Using VASP with PBE, we computed the band gap and electron affinity of 7 films that contain nitrogen. The table gives the values. We did not relax the structures again. They had been relaxed earlier with PBEsol.

```
crystal              crystal structure                     film  band gap (eV)  electron affinity (eV)
Al2Ga3P4N(11-20)                   R3m                    7.5 Å            1.5                    4.08
Al5Ga3In2N10(11-20)                  –   8 Å, In at the surface            1.4                    3.81
Al2B3N5(100)                        C2                   12.5 Å            3.5                    2.07
Ti2InN3(10-10)                   P-3m1                    5.3 Å            0.9                    4.56
SrZnNF(100)                     P4/nmm                    3.7 Å            0.9                    2.11
GaIn2N3(110)                         –  11 Å, Ga at the surface            0.4                    5.09
MgSiN2(110)                      I-42d                   11.4 Å            2.7                    2.61
```

The electron affinity ranged from 2.07 eV for Al2B3N5(100) to 5.09 eV for GaIn2N3(110). The band gap and the electron affinity mostly moved in opposite directions: where the band gap was larger, the electron affinity was usually smaller. An exception to this was found in Al2Ga3P4N(11-20) compared with SrZnNF(100): 1.5 eV against 0.9 eV for the band gap, which is larger for Al2Ga3P4N(11-20), but 4.08 eV against 2.11 eV for the electron affinity, which is larger for Al2Ga3P4N(11-20). For the 3 crystals that contain indium, the mean electron affinity came to 4.49 eV, compared with 2.72 eV for the others.